Here are the transverse speed of sound, bulk modulus and maximum zone-centre phonon frequency without LO shift I calculated for 14 crystals that contain nickel, using PET-OMat-S as implemented in UPET 0.3.1.

```
crystal      structure  transverse speed of sound (km/s)  bulk modulus (GPa)  max. phonon at Γ, no LO shift (cm⁻¹)
NiCu2Ir2Ru3       C222                              2.71              241.24                                239.92
NiIr3           P4/mmm                              2.95              293.81                                242.73
FeNi3PdPt3       P-4m2                              2.32              192.67                                247.30
NiCuRu2           Pmmm                              2.74              226.37                                247.45
Fe2Co3Ni3         Pmmm                              3.16              180.94                                276.10
FeNiPt            P3m1                              2.53              194.08                                278.02
CoNi5             C2/m                              3.29              196.88                                296.13
Al2CoNi           Cmmm                              3.31              163.07                                371.23
Al3NiRhIr         P4mm                              3.06              190.06                                392.87
TiNi6Si3Ge3      P-6m2                              3.23              157.25                                412.06
CoNiB             Ima2                              3.58              256.84                                504.96
MgTi4NiO8        F-43m                              3.59              152.57                                606.55
ScNi2RuO6           R3                              3.69              171.36                                691.03
KNiO2            I-42d                              2.17               53.59                                696.51
```

The bulk modulus and the maximum zone-centre phonon frequency without LO shift broadly run against each other here, so that a higher bulk modulus usually comes with a lower maximum zone-centre phonon frequency without LO shift. CoNiB and Fe2Co3Ni3 go against the trend. With a bulk modulus of 256.84 GPa, CoNiB lies above Fe2Co3Ni3 at 180.94 GPa, while its maximum zone-centre phonon frequency without LO shift is higher, at 504.96 cm⁻¹ against 276.10 cm⁻¹. Averaged over the 3 crystals that contain oxygen, the maximum zone-centre phonon frequency without LO shift is 664.70 cm⁻¹, compared with 318.98 cm⁻¹ for the rest. Of all the crystals in the table, KNiO2 has the highest maximum zone-centre phonon frequency without LO shift, at 696.51 cm⁻¹, while NiCu2Ir2Ru3 has the lowest, at 239.92 cm⁻¹.